We ran r2SCAN calculations in VASP on 11 crystals that contain antimony and collected their band gap and extinction coefficient at 193 nm in the table below. No calculation is needed for the mean atomic mass: it follows from the chemical formula. Calculations of this kind do not tell us whether all of these crystals can be made, and some of them exist only on paper.

| crystal | structure | band gap (eV) | extinction coefficient at 193 nm | mean atomic mass (u) |
|---|---|---|---|---|
| BaHfSb2O8 | P-3m1 | 3.1 | 0.32 | 57 |
| TlSbF8 | Amm2 | 1.9 | 0.45 | 48 |
| BaSrSb2O6 | Cm | 1.1 | 0.76 | 56 |
| Ba2BiSbO6 | R-3 | 2.3 | 0.83 | 70 |
| ZnIn2SnSb4 | Amm2 | 0.0 | 2.07 | 113 |
| ZnIn2SnSb4 | Pmm2 | 0.0 | 2.11 | 113 |
| AlGa4In3Sb8 | Pm | 0.0 | 2.19 | 102 |
| In3SbAsP | Pm | 0.0 | 2.33 | 95 |
| GaInSbAs | Pmm2 | 0.0 | 2.35 | 95 |
| AlGaSbAs | Pmm2 | 0.4 | 2.53 | 73 |
| GaBSbAs | Pmm2 | 0.0 | 2.78 | 69 |

Where the band gap is larger, the extinction coefficient at 193 nm is usually lower. Take AlGaSbAs (band gap 0.4 eV, extinction coefficient at 193 nm 2.53) and ZnIn2SnSb4 (Amm2) (band gap 0.0 eV, extinction coefficient at 193 nm 2.07). The first has the larger band gap, but its extinction coefficient at 193 nm is higher, which goes against the trend. The mean extinction coefficient at 193 nm is 0.64 among the 3 crystals that contain oxygen and 2.10 among the rest.